Here we list band gap and mean nearest-neighbour distance for 7 crystals of space group P4/nmm that contain fluorine. The calculations used PBE and were run in VASP. Mean atomic mass comes from the chemical formula, not from the calculations.

\begin{tabular}{lrrr}
\hline
crystal & band gap (eV) & mean nearest-neighbour distance (Å) & mean atomic mass (u) \\
\hline
CuPbOF & 0.3 & 2.34 & 76.44 \\
AgPbOF & 1.0 & 2.52 & 87.52 \\
BaFeSbF & 0.0 & 2.63 & 83.48 \\
SnClF & 2.5 & 2.69 & 57.72 \\
SrClF & 5.9 & 2.72 & 47.36 \\
BaZnBiF & 0.0 & 2.78 & 107.67 \\
BaBrF & 4.9 & 2.94 & 78.74 \\
\hline
\end{tabular}

In most cases, the band gap is smaller where the mean atomic mass is higher. This is a tendency, not a rule. Compare AgPbOF and CuPbOF. AgPbOF has the higher mean atomic mass, 87.52 u against 76.44 u. But its band gap is larger, 1.0 eV against 0.3 eV.